In this example, UPET 0.3.1 and PET-OMat-S were used to calculate the elastic constant C33, elastic constant C13 and volume per atom for 18 crystals of three elements, and the results are collected in the table below.

```
crystal              C33 (GPa)  C13 (GPa)  volume per atom (Å³)
CrInO3 (R3c)               226     109.13                  11.5
Co2PtSi3 (P4/mmm)          231     157.81                  12.0
Fe5Co3Pt2 (R-3m)           288     108.24                  12.7
NiIrSi2 (P4mm)             377     156.42                  12.9
Nb2CrCo3 (P6_3/mmc)        357     123.82                  12.9
Co4RuSi10 (I4/mmm)         226     140.28                  13.3
NiCu4Ag2 (I4mm)            131     123.28                  13.3
InCoNi (P6_3/mmc)          310      46.78                  14.0
Al2Cu2Ag (R3m)             213      66.03                  14.6
CrNiAs2 (P-3m1)            179      89.86                  15.0
TaMnAl10 (P312)            206      68.96                  15.4
PdRuMo2 (P4/mmm)           300     115.35                  15.6
Hf5Al2C3 (R-3m)            284      74.36                  15.9
NbMnAs2 (P-3m1)            195      82.50                  17.0
Ni4GeS8 (F-43m)             72      52.59                  17.5
TaSnS8 (P422)               79      13.41                  22.3
AlIn2As3 (I-4m2)            77      40.67                  27.4
Na6SiTe (P-6m2)             33       5.56                  29.3
```

One trend stands out: when the elastic constant C13 is higher, the volume per atom is in most cases smaller. Exceptions do occur, such as NbMnAs2 compared with InCoNi. With 82.50 GPa against 46.78 GPa, NbMnAs2 has the higher elastic constant C13, but its volume per atom (17.0 Å³) is larger than that of InCoNi (14.0 Å³).

Looking down the column, Na6SiTe has the largest volume per atom in the table (29.3 Å³), while CrInO3 has the smallest (11.5 Å³). On average, the volume per atom is 13.0 Å³ for the 5 crystals that contain cobalt and 17.5 Å³ for the remaining ones.